Crystals of space group Pmmm that contain gallium: lattice parameter a and density of states near the Fermi level

Here we have 11 crystals of space group Pmmm that contain gallium, and the table gives their lattice parameter a and density of states near the Fermi level as we calculate them with PBEsol in Quantum ESPRESSO 7.5. We work out the mean atomic mass from the formula, so it isn't a result of the calculations.

```
crystal     mean atomic mass (u)  a (Å)  DOS within 0.2 eV of the Fermi level (states/eV per atom)
TaGaNi3Cu3                  77.2   3.68                                                      0.952
Zr2GaRh                     88.8   3.10                                                      0.892
Hf2GaRh                    132.4   3.10                                                      0.838
Hf4AlGa3                   118.8   2.98                                                      0.701
Cr3GaB4                     33.6   2.91                                                      0.554
Ti2GaRh                     67.1   2.89                                                      1.008
Nb2GaRh                     89.6   2.81                                                      0.607
Nb4AlGa3                    76.0   2.80                                                      0.541
Ti4AlGa3                    53.5   2.78                                                      0.764
GaCdCu                      81.9   2.77                                                      0.311
Mn4AlGa3                    57.0   2.68                                                      0.479
```

The table shows a clear tendency. Crystals whose lattice parameter a is larger mostly have a density of states near the Fermi level that is higher too. Compare Hf2GaRh with Ti2GaRh. With 3.10 Å against 2.89 Å, Hf2GaRh has the larger lattice parameter a, yet its density of states near the Fermi level of 0.838 states/eV per atom comes out lower than the 1.008 states/eV per atom we find for Ti2GaRh.